Defect formation energy and maximum shift of a host atom across a set of point defects in crystals that contain magnesium

This table collects calculated values for 17 point defects in crystals that contain magnesium. The properties shown are defect formation energy and maximum shift of a host atom, and every value comes from MACE-MPA-0+D3(BJ) calculations in MACE 0.3.16.

| crystal | crystal structure | defect | defect formation energy (eV) | max. shift of a host atom (Å) |
|---|---|---|---|---|
| MgO | rock salt | O vacancy, cell of 31 atoms | 7.90 | 0.0 |
| MgZnSn2O6 | R3 | Mg-on-Zn antisite, cell of 40 atoms | −2.99 | 0.0 |
| Mg2Ge | antifluorite | Ge interstitial, cell of 25 atoms | 2.32 | 0.1 |
| Mg2SiO4 | Pbam | O vacancy (3-fold site), cell of 27 atoms | 7.61 | 0.1 |
| Mg2ZnO3 | Immm | Zn vacancy, cell of 29 atoms | 3.65 | 0.1 |
| MgBr2 | CdI2 type | Li interstitial, −0.5% biaxial strain in the (0001) plane, cell of 28 atoms | −0.76 | 0.2 |
| MgCl2 | CdI2 type | Cl vacancy, cell of 26 atoms | 0.38 | 0.2 |
| Mg2Zn3CdTe6 | P3m1 | Mg vacancy (site 1 of 2), cell of 35 atoms | 2.91 | 0.3 |
| MgZnSi2O6 | R3 | Mg vacancy, cell of 39 atoms | 7.25 | 0.3 |
| MgCd3Se2S2 | Cmm2 | Cd vacancy (site 2 of 2), cell of 31 atoms | 2.55 | 0.3 |
| MgZn4O5 | R3m | O vacancy (site 1 of 5), cell of 29 atoms | 4.32 | 0.4 |
| Mg3ZnO4 | P4/mmm | H interstitial, +1.6% biaxial strain in the (001) plane, cell of 33 atoms | 2.16 | 0.4 |
| MgZnO2 | P3m1 | Zn vacancy, −1% biaxial strain in the (0001) plane, cell of 35 atoms | 4.41 | 0.4 |
| MgS | P6_3mc | S vacancy (site 2 of 4), cell of 47 atoms | 1.79 | 0.4 |
| Mg3In2SiO8 | Cm | In vacancy (site 1 of 2), cell of 27 atoms | 8.33 | 0.5 |
| MgZnSiO4 | Imma | O vacancy (next to 1 Mg, 2 Si and 1 Zn), cell of 27 atoms | 6.67 | 0.9 |
| MgI2O6 | P3 | I interstitial, cell of 28 atoms | 2.83 | 2.2 |

In this table, the maximum shift of a host atom and the defect formation energy do not seem to be related in any clear way. Each defect is neutral, and its energy is counted for atoms exchanged with the pure elements.